Surface energy, mean nearest-neighbour distance and work function of films that contain tantalum from calculation

Collected here are the surface energy, mean nearest-neighbour distance and work function of 17 films that contain tantalum. None of the values is taken from experiment, since each was obtained in a PBEsol calculation with GPAW 26.7.0.

| crystal | crystal structure | film | surface energy (J/m²) | mean nearest-neighbour distance (Å) | work function (eV) |
|---|---|---|---|---|---|
| Hf2TaC3(100) | C2/m | 20.4 Å | 1.846 | 2.225 | 3.780 |
| ScTaGa2As2(110) | F222 | 6.6 Å | 1.301 | 2.589 | 4.240 |
| TiTa2C3(10-10) | P-3m1 | 8.1 Å | 4.132 | 2.056 | 4.380 |
| TaMo(100) | Cmmm | 9.6 Å | 3.558 | 2.672 | 3.979 |
| Ta5NbC6(100) | C2/m | 14.2 Å | 3.657 | 2.176 | 4.203 |
| TaNb2N3(10-10) | R32 | 4.4 Å | 3.343 | 2.093 | 4.014 |
| TaNb(110) | CsCl type | 9.3 Å | 2.430 | 2.748 | 4.735 |
| TiTaC2(110) | P4/mmm | 6.6 Å | 1.779 | 2.134 | 3.728 |
| TaAsP(100) | C2/m | 11.9 Å | 1.819 | 2.544 | 4.716 |
| TaW(010) | Cmmm | 13.7 Å | 3.014 | 2.735 | 4.875 |
| TaNb2Al9(001) | Immm | 11.5 Å | 2.147 | 2.692 | 4.398 |
| TaSiAs(100) | P4/nmm | 7.0 Å | 2.149 | 2.561 | 4.577 |
| ScTaB2(100) | Pmn2_1 | 7.8 Å | 2.903 | 2.063 | 3.667 |
| TaB(001) | Cmcm | 9.4 Å | 3.815 | 2.072 | 3.691 |
| TaNbC2(010) | C2/m | 4.7 Å | 3.653 | 2.161 | 4.158 |
| TaNb2CN2(110) | I4mm | 4.4 Å | 1.456 | 2.139 | 3.432 |
| TaC(001) | rock salt | 13.3 Å | 1.727 | 2.167 | 3.698 |

On the whole, the work function is larger where the mean nearest-neighbour distance is larger, even if not every pair of crystals follows this pattern. An exception to the trend appears when TaC(001) is compared with TiTa2C3(10-10). The mean nearest-neighbour distance of TaC(001), 2.167 Å, is larger than that of TiTa2C3(10-10), 2.056 Å, and still its work function is smaller, 3.698 eV against 4.380 eV. Within the table, TaNb(110) has the largest mean nearest-neighbour distance, at 2.748 Å, while TiTa2C3(10-10) has the smallest, at 2.056 Å.